For 14 elemental crystals, density and volume per atom as calculated with r2SCAN using VASP.

| crystal | structure | density (g/cm³) | volume per atom (Å³) |
|---|---|---|---|
| Cu | R-3m | 9.2 | 11.4 |
| Cu | P6/mmm | 9.0 | 11.7 |
| O | P4_12_12 | 2.2 | 12.0 |
| Os | hcp | 22.5 | 14.1 |
| Zn | fcc | 7.6 | 14.3 |
| Nb | C2/c | 8.4 | 18.4 |
| Ge | P6/mmm | 6.5 | 18.7 |
| Ge | P4_32_12 | 5.8 | 20.9 |
| Se | I4_1/amd | 5.8 | 22.6 |
| Mg | R-3m | 1.8 | 22.6 |
| Y | Fmmm | 4.4 | 33.8 |
| Te | Pbam | 6.2 | 34.1 |
| K | P4/mmm | 0.8 | 80.1 |
| Rb | P6/mmm | 1.6 | 91.4 |

Of all entries, Rb has the largest volume per atom and Cu (R-3m) the smallest volume per atom, with 91.4 Å³ and 11.4 Å³. Mostly, a crystal with a larger volume per atom has a lower density. Ge (P6/mmm) and O go against this. Ge (P6/mmm) has the larger volume per atom (18.7 Å³ against 12.0 Å³) but a higher density (6.5 g/cm³ against 2.2 g/cm³). Ge (P6/mmm) takes up more volume per atom than O yet is denser. The reason is the mean atomic mass, 72.63 u against 16.00 u. Likewise, Te has a larger volume per atom than Mg (34.1 Å³ against 22.6 Å³) but a higher density (6.2 g/cm³ against 1.8 g/cm³). Te is denser than Mg despite its larger volume per atom, because its atoms are heavier on average: 127.60 u against 24.30 u. Os and Zn have nearly the same volume per atom (14.1 Å³, 14.3 Å³) but clearly different density (22.5 g/cm³, 7.6 g/cm³).